# Calculated densities of states near the Fermi level for crystals of space group R-3m

I calculated the densities of states near the Fermi level of 10 crystals of space group R-3m with WC in Quantum ESPRESSO 7.5, and the results are in the table below. I should mention that the geometries were relaxed with PBEsol before these calculations were done. The mean atomic mass column does not come from the calculations but from the chemical formula.

\begin{tabular}{lrr}
\hline
crystal & DOS within 0.2 eV of the Fermi level (states/eV per atom) & mean atomic mass (u) \\
\hline
NbW4 & 0.39 & 166 \\
NaAg4Bi2 & 0.28 & 125 \\
Sr2InCdHg4 & 0.43 & 151 \\
Ni3Pt & 1.57 & 93 \\
CoCu & 0.96 & 61 \\
NiMo & 1.21 & 77 \\
BaCu4As2 & 0.29 & 77 \\
NaMoO2 & 0.27 & 38 \\
Ca2N & 0.30 & 31 \\
Sr2TlCdHg4 & 0.44 & 162 \\
\hline
\end{tabular}

Ni3Pt has the highest density of states near the Fermi level in the table, 1.57 states/eV per atom, and NaMoO2 the lowest, 0.27 states/eV per atom. In this table, the density of states near the Fermi level and the mean atomic mass are not related in any clear way.